Here the calculated net spin moments per atom are shown for 9 crystals that contain vanadium. The values come from r2SCAN calculations carried out in VASP. The calculations start from structures that were relaxed earlier with PBE+U. The mean atomic mass follows from the formula of each crystal, so it is known before any calculation is run. Calculations of this kind do not show whether all of these crystals can be made, and some of them exist only on paper.

```
crystal           net moment per atom (μB)  mean atomic mass (u)
V3MnAg2O8 (P31c)                     0.571                    39
V2WO6 (P4_2/mnm)                     0.444                    42
V9Ag2O19 (C2/m)                      0.300                    33
VCdAgF6 (P-31c)                      0.222                    43
V6AgO15 (Cm)                         0.045                    30
NaVNiO4 (Cmcm)                       0.000                    28
V2CdF12 (I-42d)                      0.000                    29
Ca3VRhO6 (R-3c)                      0.000                    34
Na3V3O8 (P-3m1)                      0.000                    25
```

Taken together, the 4 crystals in the table that contain silver have a mean net spin moment per atom of 0.284 μB. For the other crystals, the mean is 0.089 μB. As a general tendency, the mean atomic mass and the net spin moment per atom rise together: crystals whose mean atomic mass is higher usually have a larger net spin moment per atom. One exception is VCdAgF6 compared with V3MnAg2O8: its mean atomic mass is higher, 43 u against 39 u, but its net spin moment per atom of 0.222 μB is smaller than the 0.571 μB of V3MnAg2O8. A further exception concerns Ca3VRhO6 and V6AgO15. Ca3VRhO6 has the higher mean atomic mass of the two (34 u against 30 u), yet its net spin moment per atom of 0.000 μB is smaller than the 0.045 μB of V6AgO15.